Using the unnamed code at the r2SCAN+rVV10 level, we calculated the distance to the site's neighbours, substitution energy and density of states near the Fermi level of 9 point defects in crystals that contain nickel. The values are listed below.

| crystal | crystal structure | defect | mean distance to neighbours (Å) | substitution energy (eV) | DOS within 0.4 eV of the Fermi level (states/eV per atom) |
|---|---|---|---|---|---|
| Al6Ni2CuPt | P3m1 | Si-doped, cell of 30 atoms | 2.3954 | 0.46 | 0.2 |
| CaAl2Ni3 | P6/mmm | Sr-doped, cell of 36 atoms | 3.1895 | 0.52 | 0.4 |
| CaNiGe | P4/nmm | Ga-doped, cell of 24 atoms | 2.4211 | 0.38 | 0.7 |
| LiNiCu2 | P4/mmm | Ga-doped, cell of 32 atoms | 2.5080 | −1.26 | 0.4 |
| Al3Ni2 | P-3m1 | Fe-doped, cell of 45 atoms | 2.5061 | 1.67 | 0.3 |
| Ti2Al2NiCu2Ir | P-4m2 | Zn-doped, cell of 32 atoms | 2.5921 | 0.10 | 0.5 |
| Al3NiCuPt | R3m | Ge-doped, cell of 24 atoms | 2.7381 | −0.84 | 0.4 |
| Ni | fcc | Nb-doped, cell of 27 atoms | 2.4962 | −0.43 | 1.1 |
| Ni3PtSi4 | Pm | Ag-doped, cell of 32 atoms | 2.5884 | 2.68 | 0.3 |

Sr-doped CaAl2Ni3 has the largest distance to the site's neighbours in the table, at 3.1895 Å, whereas the smallest distance to the site's neighbours belongs to Si-doped Al6Ni2CuPt, at 2.3954 Å. For this set of crystals, the density of states near the Fermi level neither rises nor falls consistently with the distance to the site's neighbours. Fe-doped Al3Ni2 and Nb-doped Ni have nearly the same distance to the site's neighbours (2.5061 Å and 2.4962 Å), but clearly different values of density of states near the Fermi level: 0.3 states/eV per atom and 1.1 states/eV per atom. All defects are neutral, and their energies refer to atoms exchanged with the pure elements.